The table lists the transverse speed of sound and density of states near the Fermi level of 11 crystals that contain nickel, calculated with PBEsol in VASP.

| crystal | structure | transverse speed of sound (km/s) | DOS within 0.2 eV of the Fermi level (states/eV per atom) |
|---|---|---|---|
| ZnNiAu2 | P4/mmm | 1.9 | 0.281 |
| Mn2NiPt | P4/mmm | 2.5 | 0.737 |
| In3CoNi2 | Cmmm | 2.6 | 0.611 |
| TaNi3 | I4/mmm | 2.9 | 0.370 |
| Ni3Pd | Pmmm | 2.9 | 1.657 |
| NiCu2Ag | P-3m1 | 2.4 | 0.531 |
| NiSe | rock salt | 2.2 | 0.721 |
| LaNi2 | cubic Laves | 1.9 | 0.585 |
| NiB | Cmcm | 4.0 | 0.282 |
| InNiBi | half-Heusler | 1.7 | 0.419 |
| In2Ni3Sn | P6/mmm | 2.5 | 0.556 |

The highest density of states near the Fermi level belongs to Ni3Pd (1.657 states/eV per atom), the lowest density of states near the Fermi level to ZnNiAu2 (0.281 states/eV per atom). No clear connection between the transverse speed of sound and the density of states near the Fermi level can be seen here.